15 crystals of three elements, each with its elastic constant C44 and Drude plasma energy. The numbers come from my PBEsol calculations in the unnamed code.

```
crystal,structure,C44 (GPa),Drude plasma energy (eV)
AgAuSn2,P-3m1,30.0,7.2
SrNiGe3,I4mm,51.2,4.8
WSiGe,P4/nmm,182.1,2.8
Ti2CuW,P4/mmm,66.3,4.8
ZrTaAl2,P4/mmm,114.3,5.3
TiWN,R3m,47.2,4.7
NiAgIr2,P4/mmm,121.0,6.8
BaZn3Ga,I4mm,28.5,4.9
PtRhRu2,P4mm,200.0,8.2
TiTaB2,P4/mmm,99.0,6.3
Ti2MoN3,I4/mmm,97.0,7.4
NbCo2Rh,P4/mmm,190.2,4.8
AlGa2Co2,P-3m1,63.8,4.8
Ti2NiMo,P4/mmm,40.2,4.5
NbCu2Pt,P4/mmm,19.8,5.3
```

I find no clear relation between the elastic constant C44 and the Drude plasma energy in this table. PtRhRu2 has the highest elastic constant C44 in the table, 200.0 GPa. NbCu2Pt has the lowest, 19.8 GPa.